**Results for crystals of four elements: volume per atom and maximum atomic spin moment**

The following 11 crystals of four elements are shown with volume per atom and maximum atomic spin moment. The calculations used PBE+U and were run in VASP 6.6.1. The mean atomic mass was not calculated with the other values. It is taken from the formula.

| crystal | structure | volume per atom (Å³) | mean atomic mass (u) | max. spin moment of an atom (μB) |
|---|---|---|---|---|
| Ba2LaMn2O7 | I4/mmm | 13.9 | 53 | 3.6 |
| La2VMnO6 | P2_1/c | 12.9 | 48 | 4.5 |
| BaFeAgF6 | P-31c | 17.9 | 46 | 4.4 |
| SrLuMn4O7 | Cc | 13.7 | 46 | 4.5 |
| Sr3Fe2O5F2 | I4/mmm | 13.9 | 41 | 4.2 |
| SrGaFeO4 | Pnma | 11.6 | 40 | 4.3 |
| Ca6MnFe3O12 | C2 | 12.2 | 30 | 4.2 |
| CoSnB2O6 | R-3 | 10.0 | 30 | 2.8 |
| NaTi2Cr6O13 | R-3 | 11.4 | 29 | 3.1 |
| CaCoC2O6 | R-3 | 11.1 | 22 | 2.8 |
| Li5CoOF5 | Cmmm | 8.8 | 17 | 2.8 |

Crystals that contain cobalt, 3 of them, have a mean maximum atomic spin moment of 2.8 μB. The remaining ones have a mean of 4.1 μB. Most pairs of crystals follow one pattern. The one with the larger maximum atomic spin moment also has the higher mean atomic mass. An exception is SrGaFeO4. It has a larger maximum atomic spin moment than Ba2LaMn2O7 (4.3 μB and 3.6 μB), yet a lower mean atomic mass (40 u and 53 u).